This table gives calculated surface energy, mean nearest-neighbour distance and work function for 11 films with (100) faces. The method is PBEsol, and the program is GPAW 26.7.0.

```
crystal        crystal structure    film  surface energy (J/m²)  mean nearest-neighbour distance (Å)  work function (eV)
Fe3Co2Ni(100)               Cmmm   7.6 Å                  2.629                                 2.40               4.892
TaNbP2(100)                 Imm2   6.6 Å                  2.952                                 2.45               4.750
WP2(100)                    C2/m  11.1 Å                  1.794                                 2.40               4.719
Co2Ru(100)                  C2/m   9.0 Å                  3.034                                 2.42               4.622
TiNiGe2(100)              Pmn2_1   7.7 Å                  1.307                                 2.45               4.359
CeNi2As2(100)             I4/mmm   8.0 Å                  1.442                                 2.43               4.161
TiNb(100)                   Cmmm   4.8 Å                  2.104                                 2.71               3.608
HfMoSi(100)                 Pnma  10.4 Å                  3.199                                 2.55               3.415
Y3Au2(100)                P4/mbm   4.0 Å                  1.301                                 2.86               3.258
CaGa(100)                   Cmcm   5.9 Å                  0.765                                 2.84               3.026
HfSi(100)                   Pnma  10.2 Å                  2.704                                 2.54               2.862
```

There is a tendency for the work function to be smaller in crystals whose mean nearest-neighbour distance is larger. Compare TaNbP2(100) with Co2Ru(100): a larger mean nearest-neighbour distance for TaNbP2(100) (2.45 Å against 2.42 Å) comes with a larger work function (4.750 eV against 4.622 eV). Another exception: TiNb(100) has a larger mean nearest-neighbour distance than HfSi(100) (2.71 Å against 2.54 Å), yet its work function is larger, 3.608 eV compared with 2.862 eV.